Calculated values of effective electron mass and minimum direct gap for crystals that contain oxygen

The table below gives the effective electron mass and minimum direct gap for 8 crystals that contain oxygen. All values were obtained from LDA (VWN) calculations carried out in FLEUR. The geometries underlying these results were relaxed with r2SCAN in a preceding step.

```
crystal,electron mass (mₑ),minimum direct gap (eV)
ZnIn2SnO6 (R3),0.2,1.29
SiPb2O4 (I4/mmm),0.3,1.93
Ba2MgTeO6 (Fm-3m),0.3,2.06
CaHfAl2O6 (P4/mmm),0.5,2.83
HfAl2PbO6 (P4/mmm),0.5,3.00
ZrHf2O6 (P-3m1),0.9,3.53
HfO2 (fluorite),0.8,3.61
Si3GeO8 (C2/m),0.5,3.95
```

In general, the effective electron mass increases with the minimum direct gap, so that a larger minimum direct gap mostly goes along with a larger effective electron mass. This trend is not without exceptions. Si3GeO8 has a larger minimum direct gap than ZrHf2O6 (3.95 eV against 3.53 eV), yet its effective electron mass is smaller (0.5 mₑ against 0.9 mₑ). Averaged over the 4 crystals that contain hafnium, the effective electron mass is 0.7 mₑ, against 0.3 mₑ for the others. The effective electron mass ranges from 0.2 mₑ for ZnIn2SnO6 to 0.9 mₑ for ZrHf2O6.